The table lists 7 crystals of space group P6/mmm that contain gallium. For each one it gives the lattice parameter a and transverse speed of sound. All values were calculated with PBEsol in VASP 6.6.1.

| crystal | a (Å) | transverse speed of sound (km/s) |
|---|---|---|
| BaGa2 | 4.38 | 2.240 |
| SrGa2 | 4.30 | 2.613 |
| YGa2 | 4.16 | 3.061 |
| SrGa2Ir3 | 5.56 | 2.500 |
| LaGa2 | 4.27 | 2.910 |
| SrGa2Pt3 | 5.61 | 2.356 |
| SrGa2Au3 | 5.87 | 1.615 |

SrGa2Au3 has the lowest transverse speed of sound of all entries. YGa2 has the highest transverse speed of sound. Crystals with a higher transverse speed of sound tend to have a smaller lattice parameter a. The trend is not strict. For SrGa2Ir3 the transverse speed of sound is 2.500 km/s, for BaGa2 it is 2.240 km/s. So SrGa2Ir3 has the higher transverse speed of sound. But the lattice parameter a of SrGa2Ir3 (5.56 Å) is larger than that of BaGa2 (4.38 Å).